Data: distance to the site's neighbours and change in volume per atom of 17 phosphorus-doped crystals, each value calculated in UPET with PET-MAD-S 1.6.

```
crystal	crystal structure	defect	mean distance to neighbours (Å)	change in volume (%)
TiSn3Se2S6	Cm	P-doped, cell of 24 atoms	2.52	3.9
ZrHf2C3	P-3m1	P-doped, cell of 24 atoms	2.48	3.2
Si5SnC6	P3m1	P-doped, cell of 36 atoms	2.19	2.8
Hf2Ta3C5	R-3m	P-doped, cell of 30 atoms	2.47	2.7
TaNbC	C2/m	P-doped, +1.5% biaxial strain in the (11-20) plane, cell of 24 atoms	2.34	1.8
ZnCd3SeS3	Pmm2	P-doped, cell of 32 atoms	2.43	0.4
Si3Ge6Sn	Cm	P-doped, cell of 30 atoms	2.39	-0.1
NbMo3As4	Pm	P-doped, −1% biaxial strain in the (001) plane, cell of 32 atoms	2.65	-0.2
Si2PbC3	P3m1	P-doped, cell of 36 atoms	1.87	-0.4
Si11Sn	Cm	P-doped, cell of 36 atoms	2.43	-0.5
Al2Ga3As5	R3m	P-doped, cell of 40 atoms	2.40	-0.6
Si5GeSn2	P3m1	P-doped, cell of 32 atoms	2.41	-0.6
Si7Ge	R3m	P-doped, cell of 32 atoms	2.35	-1.0
Cd2TeSe	R3m	P-doped, −2.4% biaxial strain in the (0001) plane, cell of 28 atoms	2.48	-1.5
Si2Ge5Sn	P3m1	P-doped, cell of 32 atoms	2.43	-1.9
Ti3Sb	Pm-3n	P-doped, cell of 32 atoms	2.77	-2.0
Ga2SbAs	R3m	P-doped, cell of 32 atoms	2.41	-2.3
```

No clear connection between the distance to the site's neighbours and the change in volume per atom can be seen here. Averaged over the 5 crystals that contain carbon, the change in volume per atom is 2.0 %. Averaged over the others, it is -0.5 %.